The lattice parameter c, density, mean nearest-neighbour distance and minimum direct gap given here for 6 crystals of space group I4/m that contain oxygen are calculated values (LDA, GPAW 26.7.0).

| crystal | c (Å) | density (g/cm³) | mean nearest-neighbour distance (Å) | minimum direct gap (eV) |
|---|---|---|---|---|
| TiSnPb2O6 | 7.992 | 9.1 | 2.0841 | 2.3 |
| Sr2TaGaO6 | 7.886 | 7.3 | 2.0837 | 4.2 |
| Sr2HfTiO6 | 7.994 | 6.7 | 2.0777 | 2.8 |
| Sr2ZnWO6 | 7.931 | 7.3 | 2.0426 | 3.2 |
| Ca2TiSnO6 | 7.859 | 5.0 | 2.0312 | 3.4 |
| Ca2ZnWO6 | 7.776 | 6.3 | 2.0015 | 3.0 |

- Among the listed crystals, the lattice parameter c is largest for Sr2HfTiO6 (7.994 Å) and smallest for Ca2ZnWO6 (7.776 Å).
- For most pairs of crystals in the table, the one with the larger mean nearest-neighbour distance also has the larger lattice parameter c.
- An exception is TiSnPb2O6: its mean nearest-neighbour distance is larger than that of Sr2HfTiO6 (2.0841 Å against 2.0777 Å), yet its lattice parameter c is smaller (7.992 Å against 7.994 Å).